Below are 6 point defects in crystals that contain chlorine. The maximum gap near the Fermi level and maximum atomic spin moment shown for them are LAK results from VASP. One point on the geometry. The structures come from an earlier relaxation with r2SCAN.

| crystal | crystal structure | defect | max. gap near the Fermi level (eV) | max. spin moment of an atom (μB) |
|---|---|---|---|---|
| CaCl2 | fluorite | Cl vacancy, cell of 23 atoms | 4.26 | 0.035 |
| NaCl | rock salt | Cl interstitial, cell of 33 atoms | 3.62 | 0.388 |
| KSn2Cl5 | I4/mcm | 25% In | 1.71 | 0.421 |
| Rb3Cr2Cl9 | P6_3/mmc | Br-doped, cell of 28 atoms | 2.59 | 2.922 |
| SbTeCl | – | Sb vacancy, sheet, cell of 35 atoms | 1.06 | 0.202 |
| LaBi2ClO4 | P4/mmm | Cl interstitial, cell of 33 atoms | 1.48 | 0.111 |

The Cl vacancy in CaCl2 has the largest maximum gap near the Fermi level here, 4.26 eV. The Sb vacancy in SbTeCl has the smallest, 1.06 eV. Does the maximum atomic spin moment follow the maximum gap near the Fermi level? In this table, not in any clear way.